# Overview of density of states near the Fermi level and defect formation energy in point defects in crystals that contain nitrogen

The values of density of states near the Fermi level and defect formation energy shown here for 9 point defects in crystals that contain nitrogen come from PBEsol calculations carried out in VASP.

| crystal | crystal structure | defect | DOS within 0.4 eV of the Fermi level (states/eV per atom) | defect formation energy (eV) |
|---|---|---|---|---|
| AlGaAsN | P3m1 | As-on-Ga antisite, cell of 36 atoms | 0.104 | 1.720 |
| GaInSbN | R3m | Ga-on-In antisite, cell of 28 atoms | 0.250 | 0.157 |
| HfTaNb2N4 | P3m1 | Ta-on-Hf antisite, cell of 32 atoms | 0.253 | 1.358 |
| Ti4C3N | Pm-3m | N-on-C antisite, cell of 32 atoms | 0.255 | −2.162 |
| ZrHfTi2N4 | Pmmm | Zr vacancy, cell of 31 atoms | 0.367 | 3.796 |
| Ti4NbN5 | C2/m | Ti vacancy (site 1 of 2), cell of 29 atoms | 0.371 | 3.260 |
| NbMoCN | P3m1 | C vacancy, cell of 35 atoms | 0.377 | 0.997 |
| WMoN2 | Imm2 | Mo vacancy (site 2 of 2), cell of 23 atoms | 0.435 | −0.703 |
| Nb2CN | P3m1 | Nb vacancy (next to 3 C and 1 N), cell of 35 atoms | 0.560 | 3.600 |

The density of states near the Fermi level ranges from 0.104 states/eV per atom for the As-on-Ga antisite in AlGaAsN up to 0.560 states/eV per atom for the Nb vacancy in Nb2CN. Across these crystals, the defect formation energy and the density of states near the Fermi level do not appear to be related in any obvious way. Defect energies here are for neutral defects, with atoms exchanged with the pure elements.